The defect formation energy, maximum shift of a host atom and outward shift of the neighbours shown here for 13 point defects in crystals that contain antimony come from PET-OMat-S calculations run in UPET 0.3.1.

```
crystal      crystal structure                                                                  defect  defect formation energy (eV)  max. shift of a host atom (Å)  mean outward shift of neighbours (Å)
BiSb3Te3Se3                  –      Se-on-Sb antisite (next to 1 Se and 5 Te), sheet, cell of 20 atoms                          1.16                          0.612                                  0.13
ScPdSb                    Imm2  Sb vacancy, +0.75% biaxial strain in the (110) plane, cell of 23 atoms                          3.81                          0.041                                  0.02
Ga3In2Sb5                  R3m                              Sb vacancy (site 1 of 5), cell of 29 atoms                          2.46                          0.709                                 -0.27
Al2SbP                   P-4m2                                      Sb-on-P antisite, cell of 32 atoms                          0.78                          0.231                                  0.23
VCoSb             half-Heusler                                             V vacancy, cell of 23 atoms                         -0.18                          0.129                                  0.13
AlGa5Sb3P3                P3m1                        Sb-on-P antisite (site 3 of 3), cell of 36 atoms                          0.32                          0.267                                  0.20
Zr4Co4BiSb3              P-43m                              Zr vacancy (site 1 of 2), cell of 23 atoms                          3.77                          0.103                                  0.04
InAu2SnSb2                 R3m                                     Au-on-Sn antisite, cell of 24 atoms                          0.03                          0.152                                 -0.05
LaFe4Sb12                 Im-3                                     Fe-on-Sb antisite, cell of 34 atoms                          2.38                          0.205                                 -0.07
AlGaSbAs                   R3m                                            Al vacancy, cell of 27 atoms                          2.19                          0.408                                 -0.36
GaBSb2                     R3m                                      Ga-on-B antisite, cell of 28 atoms                         -1.62                          0.291                                  0.27
Al6SbAs3P2                  Cm                                      Sb-on-P antisite, cell of 36 atoms                          1.22                          0.223                                  0.21
Mg2CuAgSb2                 R3m                                     Sb-on-Ag antisite, cell of 24 atoms                          1.90                          0.312                                  0.17
```

Of all entries, the Sb vacancy in Ga3In2Sb5 has the largest maximum shift of a host atom, at 0.709 Å, and the Sb vacancy in ScPdSb the smallest, at 0.041 Å. Across the table, knowing the maximum shift of a host atom of a crystal says little about its defect formation energy. Neutral defects are assumed throughout, and the energies are for exchange of atoms with the pure elements.